### Point defects in crystals that contain indium: calculated change in volume per atom and distance to the site's neighbours

For 6 point defects in crystals that contain indium, the change in volume per atom and distance to the site's neighbours were obtained from r2SCAN+rVV10 calculations in the unnamed plane-wave code and are collected in the following table.

| crystal | crystal structure | defect | change in volume (%) | mean distance to neighbours (Å) |
|---|---|---|---|---|
| InSe | P-6m2 | Rh-doped, cell of 32 atoms | −4.50 | 2.6078 |
| Ba10Al10InBi | Pmm2 | 10% Y | −1.87 | 3.9185 |
| InAlN2 | P3m1 | Ge-doped, +1.5% biaxial strain in the (0001) plane, cell of 36 atoms | −0.85 | 1.8958 |
| AlIn | P4/mmm | Pb-doped, cell of 32 atoms | 1.31 | 3.1875 |
| InGaZnO4 | R3m | Ta-doped, cell of 28 atoms | 1.53 | 2.0310 |
| GaInCu2Te4 | I-4 | Pb-doped, cell of 32 atoms | 2.49 | 2.9727 |

When the distance to the site's neighbours is compared with the change in volume per atom, no clear pattern emerges. The largest change in volume per atom in the table is found for Pb-doped GaInCu2Te4 (2.49 %), and the smallest for Rh-doped InSe (−4.50 %).